Arsenic-doped crystals that contain sulfur: calculated change in volume per atom and distance to the site's neighbours

For 9 arsenic-doped crystals that contain sulfur, the change in volume per atom and distance to the site's neighbours were calculated with PET-OMat-S, using UPET, and are summarised in the table.

| crystal | crystal structure | defect | change in volume (%) | mean distance to neighbours (Å) |
|---|---|---|---|---|
| Cd8SeS7 | Cmmm | As-doped, cell of 32 atoms | 1.0 | 2.7849 |
| Zn3Se2S | P3m1 | As-doped, cell of 24 atoms | 1.6 | 2.4064 |
| Ga2GeS | I-42d | As-doped, cell of 32 atoms | 0.4 | 2.5036 |
| HfS2 | I4_1/amd | As-doped, cell of 24 atoms | 0.6 | 2.6861 |
| Hg3S2Cl2 | I2_13 | As-doped, cell of 28 atoms | 1.8 | 2.5382 |
| K2S | antifluorite | As-doped, cell of 24 atoms | 2.7 | 3.3442 |
| BeCd3S4 | P-43m | As-doped, cell of 32 atoms | 1.3 | 2.2416 |
| CrAgSeS | R3m | As-doped, cell of 28 atoms | −0.2 | 2.5594 |
| CaS | R-3m | As-doped, +1.2% biaxial strain in the (111) plane, cell of 32 atoms | 0.7 | 2.8868 |

No clear relation between the distance to the site's neighbours and the change in volume per atom is found in this table. A similar distance to the site's neighbours does not imply a similar change in volume per atom: As-doped Hg3S2Cl2 and As-doped CrAgSeS, with 2.5382 Å and 2.5594 Å, have a change in volume per atom of 1.8 % and −0.2 %, respectively.